Ran 11 crystals of the WC type in SIESTA with WC. The table lists the resulting lattice parameter c and density.

```
crystal  c (Å)  density (g/cm³)
AgAu      4.75            14.75
TaAl      4.61            10.21
CuPt      4.32            15.85
NiMo      4.25             9.79
MoP       3.19             7.36
YN        3.03             5.90
ZrN       2.90             7.17
VC        2.66             5.71
BP        2.65             3.34
VN        2.64             6.37
SiC       2.57             3.64
```

Density and lattice parameter c tend to rise together here. There are exceptions. Not all pairs follow. For VN, density is 6.37 g/cm³ and lattice parameter c is 2.64 Å. For VC, density is 5.71 g/cm³ and lattice parameter c is 2.66 Å. So the higher density comes with the smaller lattice parameter c here. CuPt has the highest density in the table, 15.85 g/cm³. BP has the lowest, 3.34 g/cm³.